## Crystals that contain magnesium: mean nearest-neighbour distance, density and band gap

For 9 crystals that contain magnesium, the mean nearest-neighbour distance, density and band gap were calculated with mBEEF. The calculations were run in VASP, and the results are collected in the table below.

| crystal | structure | mean nearest-neighbour distance (Å) | density (g/cm³) | band gap (eV) |
|---|---|---|---|---|
| MgSiAsP | I2_12_12_1 | 2.352 | 2.999 | 1.86 |
| Sr2MgS3 | P-3m1 | 2.857 | 3.378 | 3.32 |
| MgCu2SiS4 | I-42m | 2.219 | 3.417 | 2.36 |
| MgTe | P4_2/mnm | 2.781 | 3.581 | 3.40 |
| Mg2Cd3S5 | I-4m2 | 2.493 | 3.712 | 2.65 |
| MgTe | R3m | 2.798 | 3.737 | 3.43 |
| Mg4TeSe3 | Pm-3m | 2.793 | 4.399 | 1.90 |
| Mg2Cd3Te5 | I-4m2 | 2.816 | 4.897 | 1.85 |
| MgTaVO6 | Cm | 1.805 | 5.490 | 2.80 |

The mean nearest-neighbour distance ranges from 1.805 Å for MgTaVO6 to 2.857 Å for Sr2MgS3. There is no discernible relation between the mean nearest-neighbour distance and the band gap in these data.